### Comparing shear modulus and bulk modulus across crystals of four elements

We calculated shear modulus and bulk modulus for 8 crystals of four elements. The method was PET-MAD-S 1.6 and the program was UPET. The results are collected in the table below.

| crystal | shear modulus (GPa) | bulk modulus (GPa) |
|---|---|---|
| Hf2TaNbN4 (P3m1) | 181.3 | 244.92 |
| Na2AlCoO4 (C2/m) | 102.2 | 139.67 |
| HfTi3Si2Ge2 (Pm) | 81.1 | 130.50 |
| Al3Ga3As5N (Pm) | 44.9 | 75.51 |
| Al3Ga2SbP4 (Cm) | 42.4 | 71.55 |
| Zn2HgTe2Se (P3m1) | 20.0 | 46.32 |
| SrAgBiSe3 (P2_1/m) | 19.6 | 39.96 |
| Mg2Cu4Se3S3 (P3m1) | 17.7 | 66.68 |

- The shear modulus and the bulk modulus tend to move together. A crystal with a higher shear modulus usually has a higher bulk modulus as well.
- Not every pair fits. Compare Zn2HgTe2Se (shear modulus 20.0 GPa, bulk modulus 46.32 GPa) with Mg2Cu4Se3S3 (shear modulus 17.7 GPa, bulk modulus 66.68 GPa). The shear modulus is higher for Zn2HgTe2Se, and yet the bulk modulus is lower.
- It helps to look at a subset. Among the crystals, 3 contain selenium. Their mean shear modulus is 19.1 GPa, against 90.4 GPa for the remaining ones.
- For the shear modulus, the two ends of the range are Hf2TaNbN4 and Mg2Cu4Se3S3. Hf2TaNbN4 sits at the top with 181.3 GPa, and Mg2Cu4Se3S3 sits at the bottom with 17.7 GPa.